Ran 11 crystals of space group Pm that contain sulfur in VASP with PBE+D3(BJ). The table lists the resulting lattice parameter b, density and mean nearest-neighbour distance. Mean atomic mass here is a formula value, not an output of the runs.

| crystal | mean atomic mass (u) | b (Å) | density (g/cm³) | mean nearest-neighbour distance (Å) |
|---|---|---|---|---|
| Nb3MoSe4S4 | 68.23 | 3.33 | 5.8 | 2.48 |
| Mo2SeS3 | 61.18 | 3.19 | 5.7 | 2.42 |
| TaNbSeS3 | 74.83 | 3.33 | 6.4 | 2.48 |
| NbReTe2S2 | 99.74 | 3.21 | 7.9 | 2.52 |
| Ti4TeSe6S | 68.75 | 3.42 | 5.3 | 2.53 |
| HfSnSe2S2 | 86.54 | 3.69 | 6.0 | 2.59 |
| Bi2Sb2Te2SeS3 | 109.18 | 4.10 | 6.6 | 2.79 |
| Pt4TeSe6S | 117.82 | 3.79 | 9.8 | 2.51 |
| Sb4Te5S | 115.71 | 4.21 | 6.3 | 2.91 |
| Ta2Pt2Se3S5 | 95.77 | 3.46 | 7.8 | 2.45 |
| Bi4Sb4Te5Se6S | 123.34 | 4.18 | 7.0 | 2.93 |

Where the lattice parameter b is larger, the mean atomic mass is mostly higher as well. Ti4TeSe6S is an exception with respect to NbReTe2S2. Its lattice parameter b is larger (3.42 Å against 3.21 Å), but its mean atomic mass is lower (68.75 u against 99.74 u). The lattice parameter b of Sb4Te5S is the largest here, 4.21 Å. That of Mo2SeS3 is the smallest, 3.19 Å.